## Results for crystals of three elements: densities of states near the Fermi level

The following table gives 7 crystals of three elements together with their densities of states near the Fermi level, as obtained from PBE+D2 calculations run in Quantum ESPRESSO. Keep in mind that a different method, PBEsol, was used to relax the crystal structures before these calculations were done. Unlike the other columns, the mean atomic mass needs no calculation of this kind, since it is fixed by the formula.

| crystal | DOS within 0.2 eV of the Fermi level (states/eV per atom) | mean atomic mass (u) |
|---|---|---|
| CaFe2P2 (I4/mmm) | 0.41 | 42.74 |
| Al2NiRu (Cmmm) | 0.24 | 53.43 |
| CuAgN (P6_3/mmc) | 0.62 | 61.81 |
| Ag2Sn2C3 (R3m) | 0.25 | 69.88 |
| Cd2Sn2C3 (R3m) | 0.21 | 71.18 |
| MnCuPd2 (Heusler) | 0.26 | 82.83 |
| MnPd2Sb (Heusler) | 0.42 | 97.38 |

The density of states near the Fermi level is highest for CuAgN (0.62 states/eV per atom) and lowest for Cd2Sn2C3 (0.21 states/eV per atom). In this table the density of states near the Fermi level and the mean atomic mass show no clear relation to each other.